**Calculated outward shift of the neighbours, maximum shift of a host atom and defect formation energy of palladium vacancies**

Here I collect 13 palladium vacancies together with their outward shift of the neighbours, maximum shift of a host atom and defect formation energy. All values come from my own r2SCAN calculations in VASP 6.6.1.

<table>
<tr><th>crystal</th><th>crystal structure</th><th>defect</th><th>mean outward shift of neighbours (Å)</th><th>max. shift of a host atom (Å)</th><th>defect formation energy (eV)</th></tr>
<tr><td>PdPb2</td><td>I4/mcm</td><td>Pd vacancy, cell of 23 atoms</td><td>0.00</td><td>0.0</td><td>-0.012</td></tr>
<tr><td>HfPdSn</td><td>half-Heusler</td><td>Pd vacancy, cell of 23 atoms</td><td>-0.09</td><td>0.1</td><td>3.046</td></tr>
<tr><td>PdS</td><td>P4_2/m</td><td>Pd vacancy (site 1 of 3), cell of 31 atoms</td><td>0.01</td><td>0.1</td><td>2.663</td></tr>
<tr><td>TiPd5Si</td><td>P4/mmm</td><td>Pd vacancy (11-fold site), cell of 27 atoms</td><td>-0.04</td><td>0.1</td><td>2.169</td></tr>
<tr><td>AuPd</td><td>R-3m</td><td>Pd vacancy, cell of 31 atoms</td><td>-0.03</td><td>0.0</td><td>1.050</td></tr>
<tr><td>PdTe</td><td>NiAs type</td><td>Pd vacancy, cell of 31 atoms</td><td>-0.01</td><td>0.1</td><td>-0.280</td></tr>
<tr><td>K2PdCl4</td><td>P4/mmm</td><td>Pd vacancy, cell of 27 atoms</td><td>0.14</td><td>0.2</td><td>3.981</td></tr>
<tr><td>Y3Pd4</td><td>R-3</td><td>Pd vacancy (site 2 of 3), cell of 27 atoms</td><td>-0.02</td><td>0.1</td><td>1.628</td></tr>
<tr><td>PdO</td><td>P4_2/mmc</td><td>Pd vacancy, cell of 31 atoms</td><td>0.03</td><td>0.1</td><td>0.043</td></tr>
<tr><td>Pd</td><td>P6_3/mmc</td><td>Pd vacancy (site 1 of 2), cell of 35 atoms</td><td>-0.05</td><td>0.1</td><td>1.200</td></tr>
<tr><td>ZnPd6Pb</td><td>P4/mmm</td><td>Pd vacancy (site 2 of 2), cell of 31 atoms</td><td>-0.03</td><td>0.1</td><td>1.021</td></tr>
<tr><td>ZrPd3</td><td>Cu3Au type</td><td>Pd vacancy, cell of 31 atoms</td><td>-0.03</td><td>0.1</td><td>2.310</td></tr>
<tr><td>PdS2</td><td>–</td><td>Pd vacancy, sheet, cell of 23 atoms</td><td>-0.09</td><td>0.2</td><td>1.735</td></tr>
</table>

In this set, the defect formation energy and the outward shift of the neighbours appear to vary independently of each other. I treat all defects as neutral, with energies referred to atoms exchanged with the pure elements.